Crystals of three elements: elastic constant C44, band gap, shear modulus and density of states near the Fermi level

The table lists the elastic constant C44, band gap, shear modulus and density of states near the Fermi level of 12 crystals of three elements. All values were calculated with r2SCAN in the unnamed code.

```
crystal	C44 (GPa)	band gap (eV)	shear modulus (GPa)	DOS within 0.2 eV of the Fermi level (states/eV per atom)
VMoN2 (P-6m2)	199	0.00	236.1	0.471
NbMoN2 (P-6m2)	165	0.00	195.8	0.454
BaGeO3 (cubic perovskite)	164	0.00	122.8	0.124
TaMoN2 (P-6m2)	157	0.00	197.7	0.461
WMoN2 (P-6m2)	111	0.00	166.9	0.516
Al3AsN2 (I-4m2)	100	0.00	73.5	0.047
Ga3AsN2 (I-4m2)	90	0.00	69.8	0.073
Li2NbF6 (P-31m)	46	0.00	32.5	1.484
BaTiS3 (cubic perovskite)	44	0.00	42.7	0.172
In3AsN2 (I-4m2)	42	0.00	32.8	0.145
BaTiSe3 (cubic perovskite)	32	0.00	29.8	0.297
Y2CuO4 (I4/mmm)	31	0.00	67.7	0.097
```

- Of all entries, VMoN2 has the highest shear modulus: 236.1 GPa. At the other end is BaTiSe3, with 29.8 GPa.
- As a rule, the elastic constant C44 is higher where the shear modulus is higher. The rule is not strict.
- Not every pair fits. For Y2CuO4 the shear modulus is 67.7 GPa and the elastic constant C44 is 31 GPa. For Li2NbF6 they are 32.5 GPa and 46 GPa. The elastic constant C44 of Y2CuO4 is lower, although its shear modulus is higher.
- Of the crystals listed, 4 contain molybdenum. Mean shear modulus: 199.1 GPa. Mean for the remainder: 59.0 GPa.